# Crystals of the CsCl type: volume per atom, density and band gap

For 9 crystals of the CsCl type, the table gives volume per atom, density and band gap. The values come from r2SCAN+D3(BJ) calculations that I run in VASP. The column with the mean atomic mass needs no calculation beyond the formula.

| crystal | mean atomic mass (u) | volume per atom (Å³) | density (g/cm³) | band gap (eV) |
|---|---|---|---|---|
| LiCl | 21 | 16.79 | 2.10 | 5.6 |
| YCl | 62 | 20.20 | 5.11 | 0.0 |
| RbI | 106 | 42.14 | 4.18 | 4.2 |
| CsBr | 106 | 39.38 | 4.49 | 5.3 |
| AlAu | 112 | 15.79 | 11.77 | 0.0 |
| HgCl | 118 | 22.98 | 8.53 | 0.0 |
| CsI | 130 | 47.63 | 4.53 | 4.6 |
| HgI | 164 | 30.31 | 8.97 | 0.0 |
| BiI | 168 | 32.23 | 8.65 | 0.0 |

As a rule, though not a strict one, a crystal with a higher density has a smaller band gap. Compare CsBr with RbI. The density is 4.49 g/cm³ for CsBr and 4.18 g/cm³ for RbI. The band gap is 5.3 eV and 4.2 eV. So CsBr has the higher density and yet the larger band gap. Of all the crystals here, AlAu comes out with the highest density (11.77 g/cm³), while LiCl has the lowest (2.10 g/cm³).